On the lattice parameters a of crystals with the zinc-blende structure that contain nitrogen

Collected below are the lattice parameters a of 9 crystals with the zinc-blende structure that contain nitrogen, obtained from MACE-MPA-0 calculations carried out with MACE. Strictly speaking, the mean atomic mass is not an outcome of the calculations but a consequence of the composition given by the formula.

| crystal | mean atomic mass (u) | a (Å) |
|---|---|---|
| InN | 64.41 | 5.0618 |
| HfN | 96.25 | 4.8527 |
| NbN | 53.46 | 4.7003 |
| WN | 98.92 | 4.5650 |
| TiN | 30.94 | 4.5565 |
| GaN | 41.87 | 4.5378 |
| AlN | 20.49 | 4.4085 |
| VN | 32.47 | 4.3642 |
| FeN | 34.93 | 4.2634 |

- Crystals with a larger lattice parameter a tend to have a higher mean atomic mass as well.
- The tendency is not without exceptions. Thus InN has a larger lattice parameter a than WN (5.0618 Å against 4.5650 Å), yet its mean atomic mass is lower: 64.41 u compared with 98.92 u.
- A further exception is provided by TiN and FeN. Although TiN has the larger lattice parameter a (4.5565 Å against 4.2634 Å), its mean atomic mass is lower than that of FeN (30.94 u against 34.93 u).
- A clear trend appears in AlN 4.4085 Å, GaN 4.5378 Å, InN 5.0618 Å: with each step down the group, the lattice parameter a increases.
- No crystal in the table exceeds InN in lattice parameter a (5.0618 Å), and none falls below FeN (4.2634 Å).
- Similar as they are in lattice parameter a (4.5650 Å for WN, 4.5565 Å for TiN), these two crystals are far apart in mean atomic mass (98.92 u and 30.94 u).